For 13 crystals of space group Pnc2, we worked out the minimum direct gap and mean nearest-neighbour distance. The method was PBEsol, and the program was VASP. The table shows the values. The mean atomic mass follows from the formula alone. It is not a result of the calculations.

```json
[
  {"crystal": "SnSiO4", "minimum direct gap (eV)": 2.460, "mean nearest-neighbour distance (Å)": 1.7932, "mean atomic mass (u)": 35.1},
  {"crystal": "ScTaO4", "minimum direct gap (eV)": 3.571, "mean nearest-neighbour distance (Å)": 1.9539, "mean atomic mass (u)": 48.3},
  {"crystal": "HfTiO4", "minimum direct gap (eV)": 3.159, "mean nearest-neighbour distance (Å)": 1.9104, "mean atomic mass (u)": 48.4},
  {"crystal": "TaAlO4", "minimum direct gap (eV)": 3.853, "mean nearest-neighbour distance (Å)": 1.8913, "mean atomic mass (u)": 45.3},
  {"crystal": "ZrHfO4", "minimum direct gap (eV)": 4.436, "mean nearest-neighbour distance (Å)": 2.0343, "mean atomic mass (u)": 55.6},
  {"crystal": "TiGeO4", "minimum direct gap (eV)": 2.728, "mean nearest-neighbour distance (Å)": 1.8692, "mean atomic mass (u)": 30.7},
  {"crystal": "Sc2TaNbO8", "minimum direct gap (eV)": 3.080, "mean nearest-neighbour distance (Å)": 1.9649, "mean atomic mass (u)": 41.0},
  {"crystal": "TaNbAl2O8", "minimum direct gap (eV)": 3.028, "mean nearest-neighbour distance (Å)": 1.8888, "mean atomic mass (u)": 38.0},
  {"crystal": "HfSnO4", "minimum direct gap (eV)": 2.995, "mean nearest-neighbour distance (Å)": 2.0301, "mean atomic mass (u)": 60.2},
  {"crystal": "ZrTiO4", "minimum direct gap (eV)": 3.137, "mean nearest-neighbour distance (Å)": 1.9095, "mean atomic mass (u)": 33.8},
  {"crystal": "LuTaO4", "minimum direct gap (eV)": 3.697, "mean nearest-neighbour distance (Å)": 1.9597, "mean atomic mass (u)": 70.0},
  {"crystal": "Y2TaNbO8", "minimum direct gap (eV)": 3.082, "mean nearest-neighbour distance (Å)": 1.9803, "mean atomic mass (u)": 48.3},
  {"crystal": "GeSnO4", "minimum direct gap (eV)": 1.384, "mean nearest-neighbour distance (Å)": 1.8982, "mean atomic mass (u)": 42.6}
]
```

The mean nearest-neighbour distance is largest for ZrHfO4, at 2.0343 Å. It is smallest for SnSiO4, at 1.7932 Å. Crystals with a higher mean atomic mass mostly have a larger mean nearest-neighbour distance as well. This is a trend, not a strict rule. Compare HfTiO4 with Sc2TaNbO8. The mean atomic mass is higher for HfTiO4 (48.4 u) than for Sc2TaNbO8 (41.0 u). But the mean nearest-neighbour distance of HfTiO4 (1.9104 Å) is smaller than that of Sc2TaNbO8 (1.9649 Å). We cannot tell from these calculations whether every crystal here can be made. Some are only on paper.